### Calculated density and mean nearest-neighbour distance of crystals of three elements

We calculate the density and mean nearest-neighbour distance of 9 crystals of three elements with SevenNet-0, using SevenNet 0.13.0, and collect the results in the table below. The formula alone fixes the mean atomic mass, so this column does not come from the calculations.

| crystal | structure | density (g/cm³) | mean atomic mass (u) | mean nearest-neighbour distance (Å) |
|---|---|---|---|---|
| NdPd2Si2 | I4/mmm | 7.64 | 83 | 2.592 |
| SiPbC2 | P3m1 | 7.53 | 65 | 2.045 |
| Gd2SiGe | Amm2 | 7.47 | 104 | 2.802 |
| PdSeS | P2_13 | 6.42 | 72 | 2.361 |
| VSiGe | F222 | 6.05 | 51 | 2.556 |
| Mg5Zn3O8 | R3m | 4.67 | 28 | 2.139 |
| Mg2Cu3O5 | I-4m2 | 4.48 | 32 | 1.972 |
| YAl4N5 | I4/m | 4.46 | 27 | 1.972 |
| NaZnAs | P4/nmm | 4.37 | 54 | 2.741 |

In general, a higher mean atomic mass goes with a larger mean nearest-neighbour distance in this table. SiPbC2 does not fit this tendency: its mean atomic mass is higher than that of VSiGe (65 u against 51 u), yet its mean nearest-neighbour distance is smaller, 2.045 Å against 2.556 Å. PdSeS and NaZnAs also break the trend: PdSeS has the higher mean atomic mass (72 u against 54 u), yet its mean nearest-neighbour distance is smaller (2.361 Å against 2.741 Å).